This table contains 9 crystals that contain lithium. Their volumes per atom were not taken from experiment but calculated with SevenNet-l3i5 in SevenNet 0.13.0. No calculation is required for the mean atomic mass, which is fixed by the formula.

<table>
<tr><th>crystal</th><th>structure</th><th>mean atomic mass (u)</th><th>volume per atom (Å³)</th></tr>
<tr><td>LiCu2F6</td><td>P321</td><td>28</td><td>10.834</td></tr>
<tr><td>LiIn</td><td>Fd-3m</td><td>61</td><td>20.549</td></tr>
<tr><td>LiZr2AlO6</td><td>Pmm2</td><td>31</td><td>13.326</td></tr>
<tr><td>Li2Pd3SeO8</td><td>R-3m</td><td>39</td><td>12.076</td></tr>
<tr><td>LiAu</td><td>CsCl type</td><td>102</td><td>15.445</td></tr>
<tr><td>Li2O</td><td>antifluorite</td><td>10</td><td>8.395</td></tr>
<tr><td>LiZnP</td><td>half-Heusler</td><td>34</td><td>15.938</td></tr>
<tr><td>Li2CoCl4</td><td>Cmmm</td><td>31</td><td>19.393</td></tr>
<tr><td>LiGaO2</td><td>P3m1</td><td>27</td><td>11.142</td></tr>
</table>

At the upper end of the range of volume per atom lies LiIn with 20.549 Å³. At the lower end lies Li2O with 8.395 Å³. In general, a larger volume per atom goes with a higher mean atomic mass in this table, although the relation does not hold for every pair. An exception to this tendency is Li2CoCl4: its volume per atom is larger than that of Li2Pd3SeO8 (19.393 Å³ against 12.076 Å³), yet its mean atomic mass is lower (31 u against 39 u).